## Crystals that contain iron: bulk modulus and maximum atomic spin moment

Each row gives one of 6 crystals that contain iron, with the bulk modulus and maximum atomic spin moment calculated with LDA in GPAW.

```
crystal     structure  bulk modulus (GPa)  max. spin moment of an atom (μB)
Cs2NaFeF6       Fm-3m                  54                             4.075
FeNi3      Cu3Au type                 250                             2.701
Fe2CoGe         F-43m                 249                             2.488
VFe         CsCl type                 264                             0.720
AlFe        CsCl type                 205                             0.623
AlFe2Sn       Heusler                 203                             0.035
```

No clear link between the bulk modulus and the maximum atomic spin moment appears in these data. The bulk modulus ranges from 54 GPa for Cs2NaFeF6 to 264 GPa for VFe.